**Table of band gaps for crystals that contain scandium**

For 15 crystals that contain scandium, the band gaps given below were calculated with rev-vdW-DF2 using VASP 6.6.1. The crystal structures were relaxed beforehand with r2SCAN. The column for mean atomic mass reflects only the formula of each crystal, not any calculated property.

| crystal | structure | mean atomic mass (u) | band gap (eV) |
|---|---|---|---|
| Lu2ScAlO6 | C2/m | 51.79 | 3.87 |
| ScAlN2 | P3m1 | 24.99 | 3.15 |
| Mg2ScTaO6 | P4/mmm | 37.05 | 1.11 |
| YSc4InN6 | Amm2 | 38.97 | 1.04 |
| YScInN3 | I4mm | 48.45 | 0.65 |
| Sc3InN4 | Pm-3m | 38.21 | 0.44 |
| ScGa3C3 | P6_3/mmc | 41.45 | 0.36 |
| ScIn3N4 | Pm-3m | 55.68 | 0.18 |
| ScTl3C3 | P6_3/mmc | 99.16 | 0.00 |
| Sc2AsTe | R-3m | 73.11 | 0.00 |
| ScAu3 | P6_3/mmc | 158.97 | 0.00 |
| YScAsTe | Cm | 84.10 | 0.00 |
| MgScAu6 | P-6m2 | 156.39 | 0.00 |
| YSc4N5 | C2/m | 33.88 | 0.00 |
| MgScAu6 | P-3m1 | 156.39 | 0.00 |

A higher mean atomic mass tends to go with a smaller band gap, although not in every case. Lu2ScAlO6 has a higher mean atomic mass than YSc4N5 (51.79 u against 33.88 u), yet its band gap is larger, at 3.87 eV against 0.00 eV. Calculations of this kind do not establish whether all of these crystals can be synthesized, and some of them exist only as theoretical structures.